The numbers below are calculated, not measured: elastic constant C13, bulk modulus and shear modulus for 10 crystals that contain gallium, obtained with vdW-DF-cx in SIESTA.

\begin{tabular}{lrrr}
\hline
crystal & C13 (GPa) & bulk modulus (GPa) & shear modulus (GPa) \\
\hline
GaS (R-3m) & 10.6 & 34 & 22.2 \\
GaInS2 (R3m) & 13.5 & 32 & 19.3 \\
GaInTe2 (P-6m2) & 14.3 & 30 & 16.6 \\
GaInS2 (P-6m2) & 15.2 & 35 & 20.0 \\
GaIn3Sb2As2 (R3m) & 27.3 & 48 & 20.5 \\
GaTlSb2 (P-4m2) & 29.9 & 39 & 17.4 \\
AlGa2Sb3 (I-4m2) & 37.5 & 51 & 29.2 \\
AlGa2As3 (I-4m2) & 48.5 & 67 & 39.9 \\
GaAgTe2 (P-4m2) & 53.6 & 58 & 17.1 \\
GaN (wurtzite) & 92.7 & 185 & 105.6 \\
\hline
\end{tabular}

As a rough rule, crystals with a higher elastic constant C13 here also tend to have a higher bulk modulus, though not in every case. Compare GaInTe2 with GaS. Although GaInTe2 has the higher elastic constant C13, 14.3 GPa against 10.6 GPa, its bulk modulus of 30 GPa is lower than that of GaS, 34 GPa. If you take the 3 entries that contain sulfur, their elastic constant C13 averages 13.1 GPa. For the others the average is 43.4 GPa. In this set, GaN has the highest elastic constant C13, 92.7 GPa, and GaS the lowest, 10.6 GPa.